## A table of volume per atom and density for crystals of space group Pmmm

Below are the volume per atom and density of 14 crystals of space group Pmmm. They come from PBE calculations in VASP 6.6.1. The mean atomic mass follows directly from the composition. It is not computed.

| crystal | volume per atom (Å³) | density (g/cm³) | mean atomic mass (u) |
|---|---|---|---|
| Li3Cu3AsN | 20.4 | 3.05 | 37.55 |
| ZrMoO4F2 | 16.1 | 3.72 | 36.15 |
| Cd2Sn2TeS3 | 24.8 | 5.74 | 85.75 |
| BaSrZrRuO6 | 13.8 | 6.20 | 51.32 |
| Cd4Se3S | 23.0 | 6.48 | 89.83 |
| Pb2SeS | 28.6 | 7.63 | 131.36 |
| Hf2TiNbSi4 | 16.5 | 7.69 | 76.26 |
| SrHfRuPbO6 | 13.4 | 8.33 | 67.04 |
| LaNdCo10 | 14.3 | 8.46 | 72.71 |
| NbVW2Si4Ge4 | 14.6 | 8.64 | 76.20 |
| Fe2Co3Ni3 | 11.1 | 8.72 | 58.07 |
| CoNiMo2 | 13.1 | 9.83 | 77.38 |
| Ti2TaNbRu4 | 15.2 | 10.53 | 96.73 |
| PtIrO4 | 11.1 | 11.22 | 75.22 |

PtIrO4 has the highest density, 11.22 g/cm³. Li3Cu3AsN has the lowest density, 3.05 g/cm³. In most cases, a higher density goes with a smaller volume per atom. Compare Pb2SeS with ZrMoO4F2. The density of Pb2SeS is higher, at 7.63 g/cm³ against 3.72 g/cm³. But its volume per atom is larger, at 28.6 Å³ against 16.1 Å³. Heavier atoms make Pb2SeS denser than ZrMoO4F2. The mean atomic mass is 131.36 u for Pb2SeS and 36.15 u for ZrMoO4F2. This more than offsets the larger volume per atom of Pb2SeS. Likewise, Ti2TaNbRu4 has a higher density than SrHfRuPbO6 (10.53 g/cm³ vs. 8.33 g/cm³) but a larger volume per atom (15.2 Å³ vs. 13.4 Å³). Ti2TaNbRu4 is denser than SrHfRuPbO6 despite its larger volume per atom. The reason is its heavier atoms: the mean atomic mass is 96.73 u, against 67.04 u for SrHfRuPbO6. Compare Pb2SeS and Hf2TiNbSi4. Their densities, 7.63 g/cm³ and 7.69 g/cm³, are almost equal. Their volumes per atom, 28.6 Å³ and 16.5 Å³, are clearly different. PBE usually gives volumes slightly larger than measured. Densities are therefore slightly too low.